## Band gap, volume per atom and density in crystals of space group Cm

The table lists the band gap, volume per atom and density of 9 crystals of space group Cm, calculated with r2SCAN in the unnamed code. The mean atomic mass is determined by the formula and requires no calculation.

```json
[
  {"crystal": "ZrTi3Si8", "band gap (eV)": 0.000, "mean atomic mass (u)": 38.29, "volume per atom (Å³)": 14.89, "density (g/cm³)": 4.27},
  {"crystal": "TiW2MoO8", "band gap (eV)": 0.000, "mean atomic mass (u)": 53.29, "volume per atom (Å³)": 11.06, "density (g/cm³)": 8.00},
  {"crystal": "Ga6AsN5", "band gap (eV)": 0.000, "mean atomic mass (u)": 46.94, "volume per atom (Å³)": 12.93, "density (g/cm³)": 6.03},
  {"crystal": "AlIn6As7", "band gap (eV)": 0.373, "mean atomic mass (u)": 88.60, "volume per atom (Å³)": 27.58, "density (g/cm³)": 5.33},
  {"crystal": "Al6As3P2N", "band gap (eV)": 0.741, "mean atomic mass (u)": 38.55, "volume per atom (Å³)": 19.56, "density (g/cm³)": 3.27},
  {"crystal": "Al6Sb3AsP2", "band gap (eV)": 0.902, "mean atomic mass (u)": 55.34, "volume per atom (Å³)": 25.18, "density (g/cm³)": 3.65},
  {"crystal": "AlBAs2", "band gap (eV)": 0.998, "mean atomic mass (u)": 46.91, "volume per atom (Å³)": 17.99, "density (g/cm³)": 4.33},
  {"crystal": "Sc3AlGaInN6", "band gap (eV)": 1.707, "mean atomic mass (u)": 35.87, "volume per atom (Å³)": 10.76, "density (g/cm³)": 5.53},
  {"crystal": "TaNb3O10", "band gap (eV)": 2.155, "mean atomic mass (u)": 44.26, "volume per atom (Å³)": 13.81, "density (g/cm³)": 5.32}
]
```

In general, the volume per atom is smaller where the density is higher. AlIn6As7 and ZrTi3Si8 are one exception. AlIn6As7 has the higher density of the two, 5.33 g/cm³ compared with 4.27 g/cm³, while its volume per atom, 27.58 Å³, is larger than that of ZrTi3Si8, 14.89 Å³. Density is the ratio of mean atomic mass to volume per atom, so the heavier atoms of AlIn6As7 (mean mass 88.60 u, against 38.29 u for ZrTi3Si8) make it the denser crystal in spite of its larger volume per atom.